**Change in volume per atom and distance to the site's neighbours for a set of point defects in crystals that contain bromine**

The table below lists the calculated change in volume per atom and distance to the site's neighbours of 12 point defects in crystals that contain bromine. All values were obtained with PBEsol in GPAW.

| crystal | crystal structure | defect | change in volume (%) | mean distance to neighbours (Å) |
|---|---|---|---|---|
| RbBr | rock salt | 25% S | -2.386 | 3.3939 |
| CsGeBr3 | R3m | Al-doped, cell of 35 atoms | -2.238 | 2.5837 |
| Cu2SeBr | R3m | Cl-doped, cell of 28 atoms | -1.052 | 2.3633 |
| Ba4GeBr4 | P-43m | 25% S | -0.886 | 2.9771 |
| Rb2SnBr6 | Fm-3m | K-doped, cell of 36 atoms | -0.482 | 3.7356 |
| Rb2SI3Br3 | R3m | 25% Sr | 0.588 | 3.6915 |
| Cs2BrCl | P4/mmm | Te-doped, +1.2% biaxial strain in the (001) plane, cell of 32 atoms | 1.241 | 3.9548 |
| Mg2PBr | Cm | 25% Se, −3% biaxial strain in the (11-20) plane | 1.393 | 2.5857 |
| Cs6BrCl5 | Cmmm | 20% Se | 1.927 | 3.6736 |
| Li2BrCl | Imma | I-doped, cell of 32 atoms | 2.258 | 2.7953 |
| Zn2PBr | P3m1 | Te-doped, cell of 36 atoms | 2.360 | 2.5987 |
| Cu4BrCl3 | P3m1 | 6.25% Mg | 2.387 | 2.5061 |

Among these crystals, Cu4BrCl3 with 6.25% Mg has the largest change in volume per atom (2.387 %), while RbBr with 25% S has the smallest (-2.386 %). For these crystals, knowing the distance to the site's neighbours says little about the change in volume per atom. Averaged over the 4 crystals that contain chlorine, the change in volume per atom is 1.953 %. For the remaining crystals the average is -0.338 %.